Calculated density of states near the Fermi level, net spin moment per atom and work function for films that contain palladium

Listed below are the density of states near the Fermi level, net spin moment per atom and work function of 18 films that contain palladium. All values were calculated with PBEsol using VASP.

```
crystal             crystal structure                    film  DOS within 0.2 eV of the Fermi level (states/eV per atom)  net moment per atom (μB)  work function (eV)
NiPd3(001)                       C2/c                   8.8 Å                                                       1.67                     0.476                5.25
FeCoPd(110)                      I4mm                   9.7 Å                                                       1.07                     1.628                4.78
InCo3Ni3Pd2(11-20)                  –  8 Å, In at the surface                                                       1.25                     0.830                4.31
Ni2Pd(001)                       C2/c                   6.3 Å                                                       1.84                     0.606                5.18
Co3Pd2Pt(11-20)                     –  8 Å, Pt at the surface                                                       1.30                     1.135                5.09
MnFeNiPd(110)                    P4mm                   5.7 Å                                                       0.81                     1.981                4.59
V8Ni5Pd5(001)                       –  7 Å, Ni at the surface                                                       1.11                     0.229                4.28
NiPd(100)                        C2/m                  17.1 Å                                                       1.59                     0.542                5.18
FePd(110)                      P4/mmm                   9.4 Å                                                       0.88                     1.688                4.67
Fe6PdPt(111)                        –  8 Å, Pd at the surface                                                       1.17                     2.133                4.87
VPd3(100)                      I4/mmm                   7.6 Å                                                       1.01                     0.227                4.83
CoPd(110)                        Pmmm                   6.4 Å                                                       1.15                     1.096                5.16
Mn2FeCoPd2Si2(110)                  –  8 Å, Co at the surface                                                       0.62                     1.119                4.76
Fe3CoNiPd(010)                     Cm                   7.2 Å                                                       1.00                     1.839                4.69
V8Pd5Pt5(001)                       –  7 Å, Pt at the surface                                                       1.10                     0.092                4.81
Co3Ni3Pd2Pt(11-20)                  –  8 Å, Pt at the surface                                                       1.28                     0.983                4.91
Co2PdPt(001)                        –  9 Å, Pd at the surface                                                       1.30                     1.125                4.88
Ni4PdPt2(11-20)                   R3m                   4.0 Å                                                       1.78                     0.656                4.94
```

A density of states near the Fermi level of 1.84 states/eV per atom is calculated for Ni2Pd(001), the highest value in the table. The lowest, 0.62 states/eV per atom, belongs to Mn2FeCoPd2Si2(110). The work function mostly increases along with the density of states near the Fermi level.

InCo3Ni3Pd2(11-20) does not follow this tendency. Compared with VPd3(100), it has the higher density of states near the Fermi level (1.25 states/eV per atom against 1.01 states/eV per atom), but the smaller work function (4.31 eV against 4.83 eV). A mean density of states near the Fermi level of 0.93 states/eV per atom is found for the 6 crystals that contain iron, compared with 1.36 states/eV per atom for the rest.